Formation energy and minimum direct gap for a set of crystals that contain phosphorus

The table lists 9 crystals that contain phosphorus with their formation energy and minimum direct gap. All values were calculated with PBE in Quantum ESPRESSO.

| crystal | structure | formation energy (eV/atom) | minimum direct gap (eV) |
|---|---|---|---|
| Y4PClO4 | P2/m | -3.0219 | 1.60 |
| LaCuPCl | R3m | -0.9573 | 1.99 |
| Al4In3As3P4 | R3m | -0.3856 | 0.75 |
| Ga3As2P | Cm | -0.3580 | 0.57 |
| Ga3In4P7 | R3m | -0.2890 | 0.51 |
| AlBP2 | R3m | -0.2617 | 1.23 |
| Al2In3Sb3P2 | Imm2 | -0.1725 | 0.17 |
| KSrIn3P4 | P-43m | -0.1272 | 0.34 |
| SnPTe3 | P2_1/c | -0.0214 | 0.58 |

SnPTe3 has the highest formation energy in the table, -0.0214 eV/atom. Y4PClO4 has the lowest, -3.0219 eV/atom. As a rule, the minimum direct gap is smaller where the formation energy is higher. The rule does not always hold. Ga3As2P and AlBP2 are a counterexample. With -0.2617 eV/atom against -0.3580 eV/atom, AlBP2 has the higher formation energy. But its minimum direct gap is larger: 1.23 eV, against 0.57 eV for Ga3As2P.

Not every crystal here may be possible to make. Calculations of this kind cannot tell, and some are known only on paper.